For this sheet I ran r2SCAN calculations in GPAW on 17 point defects in crystals that contain bismuth. The table gives the resulting change in volume per atom and distance to the site's neighbours.

| crystal | crystal structure | defect | change in volume (%) | mean distance to neighbours (Å) |
|---|---|---|---|---|
| Si3Bi2O9 | P6_3/m | Se-doped, cell of 28 atoms | 8.81 | 2.24 |
| LuNiBi | half-Heusler | 25% Au | 5.72 | 2.88 |
| YBi2ClO4 | P4/mmm | I-doped, cell of 32 atoms | 3.13 | 3.66 |
| In2Pd2Bi | P3m1 | 25% Pb | 2.74 | 2.88 |
| Ga2InBi2Sb | P3m1 | Si-doped, cell of 24 atoms | 0.66 | 2.75 |
| CsBi2 | cubic Laves | Pb-doped, cell of 24 atoms | 0.33 | 3.45 |
| YBiO4 | I4_1/amd | Pb-doped, cell of 24 atoms | 0.24 | 2.38 |
| NaBi2 | cubic Laves | Pb-doped, cell of 24 atoms | 0.20 | 3.28 |
| Y2NiPdBi2 | R3m | Co-doped, cell of 24 atoms | −0.11 | 2.79 |
| PtBi2 | P31m | 16.7% Pb | −0.51 | 2.79 |
| BaMg2Bi2 | P-3m1 | 25% Sn | −0.52 | 2.96 |
| YPtBi | half-Heusler | Sb-doped, cell of 24 atoms | −0.67 | 2.84 |
| Bi2O3 | P31c | 12.5% Cd | −0.96 | 2.29 |
| Ba2Pd4BiAs3 | I4mm | 25% Cu | −1.35 | 2.55 |
| K2AgBi | Cmcm | 25% Ge | −2.86 | 2.56 |
| BaBiO3 | C2/m | 16.7% N | −2.89 | 2.11 |
| LuBi | rock salt | 25% Si | −5.47 | 3.04 |

In this table I find no clear relation between the distance to the site's neighbours and the change in volume per atom. Among these crystals, the change in volume per atom of Se-doped Si3Bi2O9 is largest, at 8.81 %, while that of LuBi with 25% Si is smallest, at −5.47 %.